Effective hole mass and band gap in a set of crystals that contain phosphorus

The table lists the effective hole mass and band gap of 9 crystals that contain phosphorus, calculated with vdW-DF-cx in SIESTA 5.4.2. All structures used here had first been relaxed with PBEsol. The mean atomic mass is taken from the formula, so it is not an output of the calculations.

```
crystal,structure,hole mass (mₑ),band gap (eV),mean atomic mass (u)
AlIn4As3P2,I-4m2,0.1,0.50,77.30
AlIn4P5,R3m,0.2,1.07,64.11
AlGa2In3P6,P31m,0.2,1.08,58.06
Al2AsP,Pmn2_1,0.4,1.63,39.96
Al2AsP,R3m,0.3,1.35,39.96
BaLi4P2,I4_1/amd,3.0,1.17,32.43
MoPO5,P4/n,4.5,0.55,29.56
CaPCN,R3m,0.4,1.41,24.27
BPC2,P222_1,0.3,0.73,16.45
```

As a tendency, the effective hole mass decreases as the mean atomic mass increases, so crystals with a higher mean atomic mass mostly show a smaller effective hole mass. Compared with BPC2, BaLi4P2 has a higher mean atomic mass (32.43 u against 16.45 u) but a larger effective hole mass (3.0 mₑ against 0.3 mₑ), which runs against the trend. The effective hole mass of MoPO5, 4.5 mₑ, is the largest value in the table, and that of AlIn4As3P2, 0.1 mₑ, is the smallest.